For this exercise we take 8 crystals that contain bromine and tabulate their band gap, formation energy and effective electron mass. Every value was calculated with PBE+D3(BJ), using GPAW.

| crystal | band gap (eV) | formation energy (eV/atom) | electron mass (mₑ) |
|---|---|---|---|
| Bi4BrCl3O4 (Amm2) | 2.45 | -1.3624 | 0.39 |
| ZnCdBr4 (C2/m) | 2.85 | -1.0426 | 0.26 |
| Ta2Br5Cl3 (Cm) | 0.90 | -1.2323 | 1.78 |
| CdHgBr4 (P-4m2) | 1.76 | -0.8416 | 0.29 |
| AlCuBr4 (C2/m) | 1.22 | -0.9430 | 0.36 |
| MgHgBr4 (P-4m2) | 2.06 | -1.1471 | 0.42 |
| Cd2BrCl3 (Fmm2) | 2.69 | -1.0981 | 0.36 |
| Ag4I2BrCl (I4mm) | 1.03 | -0.3892 | 0.21 |

The effective electron mass is largest for Ta2Br5Cl3 (1.78 mₑ) and smallest for Ag4I2BrCl (0.21 mₑ). The formation energy and the effective electron mass broadly move in opposite directions: the crystals with a higher formation energy are, for the most part, those with a smaller effective electron mass. This does not hold for every pair. Although the formation energy of Ta2Br5Cl3 (-1.2323 eV/atom) is higher than that of Bi4BrCl3O4 (-1.3624 eV/atom), the effective electron mass of Ta2Br5Cl3 is larger: 1.78 mₑ against 0.39 mₑ.